We use MACE with MACE-MPA-0 to calculate the volume per atom and density of 7 crystals of two elements. The table shows the results. The column for mean atomic mass needs no calculation, since the formula alone determines it.

\begin{tabular}{lrrrr}
\hline
crystal & structure & volume per atom (Å³) & density (g/cm³) & mean atomic mass (u) \\
\hline
MoC & P6\_3/mmc & 10.3 & 8.703 & 54.0 \\
NiCu5 & R-3m & 14.3 & 7.268 & 62.7 \\
Si4Pb & I-4m2 & 24.0 & 4.415 & 63.9 \\
FeGe & NiAs type & 13.2 & 8.063 & 64.2 \\
GdN & rock salt & 15.5 & 9.149 & 85.6 \\
NbMo2 & P-3m1 & 16.5 & 9.577 & 94.9 \\
Cr5Te8 & P-3m1 & 25.9 & 6.307 & 98.5 \\
\hline
\end{tabular}

Crystals with a larger volume per atom tend to have a higher mean atomic mass as well. Si4Pb does not follow this trend. Its volume per atom is larger than that of GdN (24.0 Å³ against 15.5 Å³), but its mean atomic mass is lower (63.9 u against 85.6 u). The largest volume per atom we find is that of Cr5Te8, 25.9 Å³, and the smallest volume per atom is that of MoC, 10.3 Å³.